**Calculated minimum direct gap and ionisation energy of films that contain aluminium**

Below are 16 films that contain aluminium with their minimum direct gap and ionisation energy. The values come from PBEsol calculations run in GPAW. The structures were relaxed with a different method, PBE, before these calculations.

| crystal | crystal structure | film | minimum direct gap (eV) | ionisation energy (eV) |
|---|---|---|---|---|
| AlIn2As3(010) | Cc | 19.2 Å | 0.7 | 4.93 |
| GaAl3N4(11-20) | P3m1 | 7.9 Å | 2.3 | 5.72 |
| AlInP2(11-20) | R3m | 4.0 Å | 2.1 | 5.78 |
| Al2GaInP4(010) | Cm | 4.0 Å | 2.2 | 5.73 |
| Al2SbAs(11-20) | P3m1 | 8.4 Å | 1.4 | 5.20 |
| AlGaSbP(11-20) | R3m | 6.2 Å | 0.2 | 5.10 |
| AlGaBiSb(11-20) | R3m | 9.0 Å | 0.7 | 4.49 |
| Ga3AlN4(10-10) | – | 11 Å, Al at the surface | 1.8 | 5.52 |
| AlGaAsN(11-20) | R3m | 7.2 Å | 0.4 | 5.05 |
| AlSb(110) | zinc blende | 4.4 Å | 1.5 | 5.19 |
| ScAl2Ga3N6(10-10) | P31m | 14.6 Å | 2.2 | 6.00 |
| Al4GaAs2P3(100) | Imm2 | 7.9 Å | 1.3 | 5.55 |
| AlGa2InP4(010) | Cm | 5.9 Å | 1.1 | 5.67 |
| GaAlN2(11-20) | P3m1 | 9.5 Å | 2.3 | 5.89 |
| Al4GaP5(100) | I-4 | 8.7 Å | 1.0 | 5.51 |
| AlAuC2N4(010) | C2/m | 4.8 Å | 2.5 | 5.64 |

At one end of the ionisation energy column stands ScAl2Ga3N6(10-10) with 6.00 eV. At the other end stands AlGaBiSb(11-20) with 4.49 eV. As a rule here, the minimum direct gap is larger in crystals whose ionisation energy is higher. Not every crystal fits. AlInP2(11-20) has the higher ionisation energy (5.78 eV, against 5.64 eV for AlAuC2N4(010)) but the smaller minimum direct gap (2.1 eV, against 2.5 eV). AlGa2InP4(010) and Ga3AlN4(10-10) form a further exception. For AlGa2InP4(010) the ionisation energy is 5.67 eV and for Ga3AlN4(10-10) it is 5.52 eV, so AlGa2InP4(010) has the higher ionisation energy. Even so, the minimum direct gap of AlGa2InP4(010), 1.1 eV, is smaller than that of Ga3AlN4(10-10), 1.8 eV. The 4 crystals that contain antimony have a mean ionisation energy of 5.00 eV. For the others, the mean is 5.58 eV. The ionisation energy of Al2GaInP4(010) is 5.73 eV, close to the 5.67 eV of AlGa2InP4(010). The minimum direct gap, however, is 2.2 eV for Al2GaInP4(010) and 1.1 eV for AlGa2InP4(010).